This table records the calculated maximum zone-centre phonon frequency without LO shift and elastic constant C12 for 14 crystals of space group I-4m2. All calculations were done with PET-OMAD-S in UPET.

```
crystal    max. phonon at Γ, no LO shift (cm⁻¹)  C12 (GPa)
Ga3SbAs2                                  245.1       22.0
GaIn2AsP2                                 323.8       28.6
BaMgGa3                                   220.9       29.3
GaIn2P3                                   335.6       30.2
Be2CdS3                                   604.2       31.3
Al2InAs2P                                 396.1       32.7
Zn2HgSe2S                                 277.6       33.1
Si9Ge                                     499.5       36.7
Zr2Al3Ga3                                 322.1       55.8
YAl2In2N5                                 687.1       69.5
Al2InSbN2                                 582.8       81.4
Al2GaAsN2                                 596.6      102.9
TaMoN                                     635.3      103.5
TaNb2VC4                                  682.6      142.9
```

In this set, the maximum zone-centre phonon frequency without LO shift was highest for YAl2In2N5, with 687.1 cm⁻¹, and lowest for BaMgGa3, with 220.9 cm⁻¹. Crystals with a higher elastic constant C12 mostly had a higher maximum zone-centre phonon frequency without LO shift as well. Zr2Al3Ga3 did not follow this tendency. Its elastic constant C12 was higher than that of Be2CdS3 (55.8 GPa against 31.3 GPa), yet its maximum zone-centre phonon frequency without LO shift was lower, at 322.1 cm⁻¹ against 604.2 cm⁻¹. Splitting the table gave a mean maximum zone-centre phonon frequency without LO shift of 625.5 cm⁻¹ for the 4 crystals that contain nitrogen and of 390.8 cm⁻¹ for the rest.